### Outward shift of the neighbours, defect formation energy, maximum gap near the Fermi level and maximum shift of a host atom computed for a set of point defects in crystals that contain oxygen

The table lists outward shift of the neighbours, defect formation energy, maximum gap near the Fermi level and maximum shift of a host atom for 8 point defects in crystals that contain oxygen, calculated with PBE in VASP.

| crystal | crystal structure | defect | mean outward shift of neighbours (Å) | defect formation energy (eV) | max. gap near the Fermi level (eV) | max. shift of a host atom (Å) |
|---|---|---|---|---|---|---|
| LaCr2BO6 | R32 | La vacancy, cell of 39 atoms | -0.383 | 5.409 | 0.34 | 0.5 |
| MgO | rock salt | Mg vacancy, cell of 53 atoms | 0.112 | 8.141 | 4.51 | 0.1 |
| ZrV2H2O6 | – | H vacancy, sheet, cell of 32 atoms | 0.098 | 0.439 | 1.67 | 0.1 |
| MgZnO2 | Pmc2_1 | Mg vacancy, cell of 31 atoms | 0.254 | 8.114 | 2.03 | 0.4 |
| ZnCdO2 | P3m1 | O vacancy (next to 3 Cd and 1 Zn), cell of 35 atoms | -0.181 | 1.980 | 0.91 | 0.3 |
| MgIn2O4 | spinel | In vacancy, cell of 27 atoms | 0.218 | 7.888 | 1.54 | 0.2 |
| LuAl3O6 | R3 | Al vacancy (site 1 of 3), cell of 39 atoms | 0.197 | 10.353 | 4.73 | 0.5 |
| Mg4SiGeO8 | Ima2 | Mg vacancy (site 3 of 4), cell of 27 atoms | 0.147 | 8.456 | 3.23 | 0.2 |

On the whole, maximum gap near the Fermi level and defect formation energy rise together in this table: where the maximum gap near the Fermi level is larger, the defect formation energy is mostly higher too. The tendency does not hold for the H vacancy in ZrV2H2O6 and the La vacancy in LaCr2BO6. Although the maximum gap near the Fermi level of the H vacancy in ZrV2H2O6 is larger (1.67 eV compared with 0.34 eV), its defect formation energy of 0.439 eV is lower than the 5.409 eV of the La vacancy in LaCr2BO6. Of all the entries, the Al vacancy in LuAl3O6 reaches the largest maximum gap near the Fermi level and the La vacancy in LaCr2BO6 the smallest, with 4.73 eV and 0.34 eV respectively. Each defect is treated as neutral, and its energy is taken for atoms exchanged with the pure elements.